# Calculated maximum gap near the Fermi level and defect formation energy for point defects in crystals that contain germanium

Listed here are 13 point defects in crystals that contain germanium and their maximum gap near the Fermi level and defect formation energy, each value calculated by VASP 6.6.1 with PBEsol.

```
crystal    crystal structure                                              defect  max. gap near the Fermi level (eV)  defect formation energy (eV)
Si5GeN8                   Pm                   Kr interstitial, cell of 29 atoms                               3.951                         4.179
Si3GeO8                 Cmmm   Ge-on-Si antisite (site 1 of 2), cell of 24 atoms                               3.728                         3.313
Si2GeSnO8                 Pm           O vacancy (site 7 of 8), cell of 47 atoms                               2.713                         3.335
Ge2SiN4                I-42d                 Ge-on-Si antisite, cell of 28 atoms                               2.514                         2.482
SiGe2SnO8               Cmmm                   Li interstitial, cell of 25 atoms                               2.047                         0.200
Mg2TiGeO6                 R3   Ge-on-Mg antisite (site 2 of 2), cell of 40 atoms                               1.964                         4.629
SiGeSn2O8               Cmm2                    O interstitial, cell of 25 atoms                               1.694                         2.417
TiGeO4                  Cmmm                   Li interstitial, cell of 25 atoms                               1.568                        -1.171
Ge2Sb2Se5                  –          Sb-on-Ge antisite, sheet, cell of 36 atoms                               0.458                         0.511
MgGeN2                   R3m                 Ge-on-Mg antisite, cell of 28 atoms                               0.352                         2.091
Si3Ge7                   R3m   Ge-on-Si antisite (site 3 of 3), cell of 30 atoms                               0.312                        -0.063
Si3Ge                  P-4m2  Ge-on-Si antisite (next to 4 Si), cell of 32 atoms                               0.270                         0.032
Si7Ge                   Amm2                    H interstitial, cell of 33 atoms                               0.255                         1.304
```

- Crystals with a higher defect formation energy mostly have a larger maximum gap near the Fermi level, with some exceptions.
- One exception: the defect formation energy of the H interstitial in Si7Ge is higher than that of the Li interstitial in TiGeO4, 1.304 eV against -1.171 eV, yet its maximum gap near the Fermi level, 0.255 eV, is smaller than 1.568 eV.
- Of all entries, the Ge-on-Mg antisite in Mg2TiGeO6 has the highest defect formation energy, 4.629 eV, and the Li interstitial in TiGeO4 the lowest defect formation energy, -1.171 eV.

The defects are neutral. Their energies are for atoms exchanged with the pure elements.